This table contains band gap and formation energy of 9 crystals of space group Cccm, computed at the PBE level with VASP.

```json
[
  {"crystal": "ScGeSbTe4", "band gap (eV)": 0.000, "formation energy (eV/atom)": -0.38},
  {"crystal": "ScInGeTe4", "band gap (eV)": 0.000, "formation energy (eV/atom)": -0.45},
  {"crystal": "SrAl3Ga", "band gap (eV)": 0.000, "formation energy (eV/atom)": -0.27},
  {"crystal": "SnBi2Te4", "band gap (eV)": 0.000, "formation energy (eV/atom)": -0.15},
  {"crystal": "Sc2GeTe4", "band gap (eV)": 0.317, "formation energy (eV/atom)": -0.80},
  {"crystal": "YSc2AlN4", "band gap (eV)": 0.448, "formation energy (eV/atom)": -1.50},
  {"crystal": "Y2ScInN4", "band gap (eV)": 0.812, "formation energy (eV/atom)": -1.22},
  {"crystal": "SrIn2S4", "band gap (eV)": 2.175, "formation energy (eV/atom)": -1.04},
  {"crystal": "SrAl2S4", "band gap (eV)": 3.901, "formation energy (eV/atom)": -1.47}
]
```

Crystals with a larger band gap mostly have a lower formation energy. An exception is seen for SrIn2S4 and YSc2AlN4: SrIn2S4 has the larger band gap of the two (2.175 eV against 0.448 eV), yet its formation energy is higher (-1.04 eV/atom against -1.50 eV/atom).

SnBi2Te4 shows the highest formation energy of the table and YSc2AlN4 the lowest. A mean formation energy of -0.45 eV/atom is found for the 4 crystals that contain tellurium. For the others, the mean is -1.10 eV/atom.

Some of these crystals exist only on paper, and whether all of them can be made is not shown by calculations of this kind.